# Films with (001) faces: density of states near the Fermi level and work function

For 16 films with (001) faces, the table gives density of states near the Fermi level and work function. The values come from r2SCAN calculations run in VASP 6.6.1. Geometries come from a prior relaxation with PBEsol.

| crystal | crystal structure | film | DOS within 0.2 eV of the Fermi level (states/eV per atom) | work function (eV) |
|---|---|---|---|---|
| ZrB12(001) | Fm-3m | 11.1 Å | 0.15 | 5.3 |
| SbTe2I(001) | Pmma | 17.0 Å | 0.20 | 5.1 |
| VW2Si6(001) | Immm | 19.0 Å | 0.42 | 4.9 |
| Ru(001) | – | 9 Å, Ru at the surface | 1.41 | 4.8 |
| TiMo2(001) | Fmmm | 19.7 Å | 0.96 | 4.8 |
| Pt2SiGe(001) | – | 11 Å, Si at the surface | 0.35 | 4.6 |
| Ta3Si2Ge4(001) | C2 | 20.0 Å | 0.51 | 4.3 |
| Al4Cu(001) | Immm | 14.0 Å | 0.40 | 4.0 |
| Ti2Zn(001) | I4/mmm | 10.7 Å | 1.24 | 4.0 |
| In2AuSb2(001) | P2/c | 5.7 Å | 0.39 | 4.0 |
| Nb2W5(001) | C2/m | 10.5 Å | 0.76 | 3.8 |
| Ti2VC3(001) | Immm | 4.5 Å | 0.52 | 3.7 |
| TiNiSi2(001) | Pmmn | 14.5 Å | 0.51 | 3.5 |
| TiTa2N3(001) | I4/mmm | 13.0 Å | 0.42 | 2.8 |
| TiN(001) | rock salt | 12.6 Å | 0.34 | 2.8 |
| ZrTi4N5(001) | I4/m | 6.5 Å | 0.43 | 2.6 |

No clear trend links density of states near the Fermi level to work function in this set. Averaged over the 3 crystals that contain nitrogen, the work function is 2.7 eV. The remaining crystals average 4.4 eV.